### Densities of states near the Fermi level calculated for crystals that contain ruthenium

For 14 crystals that contain ruthenium, the densities of states near the Fermi level were computed at the LDA level with SIESTA 5.4.2. The results are collected in the table. All crystal structures had first been relaxed with PBE before the values were calculated. Mean atomic masses are obtained from the formulas alone and were not calculated.

| crystal | structure | mean atomic mass (u) | DOS within 0.2 eV of the Fermi level (states/eV per atom) |
|---|---|---|---|
| Ba2Ru2N3F3 | Fmm2 | 57.58 | 0.19 |
| Sr2HfRuO6 | C2/m | 55.08 | 0.31 |
| TiAlNiRu | P4mm | 58.65 | 0.39 |
| CoNiRuSi6 | P3m1 | 43.02 | 0.39 |
| NiRuSiSn | Pmn2_1 | 76.64 | 0.45 |
| Sr2HfRuO6 | P4/mmm | 55.08 | 0.46 |
| NbAl2Ru3 | P-3m1 | 75.01 | 0.46 |
| SrRuO3 | I4/mcm | 47.34 | 0.68 |
| AlRu | P2_13 | 64.03 | 0.79 |
| TaRuC2 | P4/mmm | 76.51 | 0.81 |
| RuMo4 | I4/mmm | 96.97 | 0.88 |
| FeRu | Cmmm | 78.46 | 1.39 |
| SrRuSe3 | cubic perovskite | 85.12 | 1.85 |
| NiRu | Cmmm | 79.88 | 1.94 |

Crystals with a higher mean atomic mass tend to have a higher density of states near the Fermi level as well. This tendency is not followed by TiAlNiRu and SrRuO3. Although TiAlNiRu has the higher mean atomic mass (58.65 u against 47.34 u), its density of states near the Fermi level is lower (0.39 states/eV per atom against 0.68 states/eV per atom). Of all entries, the density of states near the Fermi level is highest for NiRu (1.94 states/eV per atom) and lowest for Ba2Ru2N3F3 (0.19 states/eV per atom).